Crystals that contain silicon: transverse speed of sound and mean nearest-neighbour distance

The values in the table are not measured but calculated: transverse speed of sound and mean nearest-neighbour distance for 15 crystals that contain silicon, obtained with PET-MAD-S 1.6 in UPET.

| crystal | transverse speed of sound (km/s) | mean nearest-neighbour distance (Å) |
|---|---|---|
| K3AuSi3Ge (Pmn2_1) | 1.8 | 2.757 |
| BaSrSi4 (C222_1) | 2.8 | 2.709 |
| ZrHfTa2Si2 (Fmm2) | 2.9 | 2.661 |
| Zr2Ta2Si3Ge (Pm) | 2.9 | 2.607 |
| SiGe4SnPb2 (Amm2) | 2.0 | 2.563 |
| Pd6SiGe2 (P-6) | 1.9 | 2.502 |
| ZrTa3Si4 (Pm) | 3.3 | 2.498 |
| PdPtSiGe (Pmc2_1) | 2.3 | 2.466 |
| RuSi (P2_13) | 2.9 | 2.377 |
| Si12Ge3Sn (Cm) | 3.9 | 2.376 |
| Si5Ge4SnC2 (Cm) | 3.8 | 2.128 |
| Si2CN (R-3m) | 6.1 | 2.038 |
| Si3PbC4 (Cm) | 4.7 | 1.930 |
| Zr3Si3N8 (Pm) | 2.9 | 1.824 |
| Si4GeSnN8 (Pm) | 4.3 | 1.764 |

Here the mean nearest-neighbour distance and the transverse speed of sound tend to move in opposite directions. Not every pair follows this. Although Si12Ge3Sn has a larger mean nearest-neighbour distance than Zr3Si3N8 (2.376 Å against 1.824 Å), its transverse speed of sound is higher (3.9 km/s against 2.9 km/s). In this set, no crystal has a transverse speed of sound above that of Si2CN (6.1 km/s), and none has one below that of K3AuSi3Ge (1.8 km/s).